# Numerical results for crystals that contain strontium: band gap and effective electron mass

The following table holds the band gap and effective electron mass of 8 crystals that contain strontium. The values come from calculations in Elk with PBE. Before these calculations, all structures had been relaxed with PBEsol. The column of mean atomic mass is derived from the formula alone.

```
crystal             band gap (eV)  electron mass (mₑ)  mean atomic mass (u)
SrTe (rock salt)              1.7               0.343                107.61
SrIF (P6_3/mmc)               3.7               0.443                 77.84
Sr3SbCl3 (Pm-3m)              1.6               0.419                 70.14
SrS (rock salt)               2.4               0.410                 59.84
Sr3PCl3 (Pm-3m)               1.6               0.428                 57.17
BaSrZrTiO6 (F-43m)            2.4               0.607                 46.00
SrF2 (fluorite)               7.1               0.514                 41.87
SrLi2PbH6 (P4/mmm)            0.3               0.295                 31.47
```

The effective electron mass is largest for BaSrZrTiO6, at 0.607 mₑ, and smallest for SrLi2PbH6, at 0.295 mₑ. The band gap and the effective electron mass tend to rise together: where the band gap is larger, the effective electron mass is mostly larger as well. Compared with Sr3PCl3, SrS has a larger band gap (2.4 eV against 1.6 eV) but an effective electron mass that is smaller (0.410 mₑ against 0.428 mₑ). This pair runs against the tendency.